Computed band gap, minimum optical phonon frequency, maximum zone-centre phonon frequency without LO shift and maximum atomic spin moment of crystals that contain fluorine

Values of band gap, minimum optical phonon frequency, maximum zone-centre phonon frequency without LO shift and maximum atomic spin moment were calculated for 11 crystals that contain fluorine using PBEsol in the unnamed code and are tabulated here.

| crystal | structure | band gap (eV) | min. optical phonon at Γ (cm⁻¹) | max. phonon at Γ, no LO shift (cm⁻¹) | max. spin moment of an atom (μB) |
|---|---|---|---|---|---|
| MnCoF4 | Cmmm | 0.000 | 57.4 | 464 | 4.16 |
| MnFeF6 | R-3 | 0.000 | 21.1 | 525 | 3.63 |
| CaReF6 | R-3m | 1.558 | -65.7 | 643 | 1.68 |
| K2MnCoF6 | P4/mmm | 0.000 | 79.1 | 434 | 3.98 |
| SrMnF6 | Fm-3m | 2.470 | -26.8 | 636 | 2.47 |
| MgMnF6 | Fm-3m | 1.994 | -57.4 | 673 | 2.45 |
| MnNiF6 | R-3 | 0.911 | 127.6 | 565 | 2.58 |
| TiF2 | fluorite | 0.211 | 310.6 | 365 | 1.42 |
| MnCoF6 | R-3 | 0.000 | 103.9 | 556 | 2.57 |
| CeTl3F6 | Fm-3m | 0.000 | -100.0 | 433 | 0.65 |
| HfVF6 | Fm-3m | 1.458 | 31.4 | 624 | 2.31 |

The maximum zone-centre phonon frequency without LO shift mostly increases along with the band gap, with some exceptions. The tendency does not hold for TiF2 and MnCoF4. Although TiF2 has a larger band gap (0.211 eV against 0.000 eV), its maximum zone-centre phonon frequency without LO shift is lower (365 cm⁻¹ against 464 cm⁻¹). The band gaps here come from PBEsol, which usually gives smaller values than measurement. The table reports imaginary phonon frequencies as negative values. A structure with one or more of these is not stable in this form.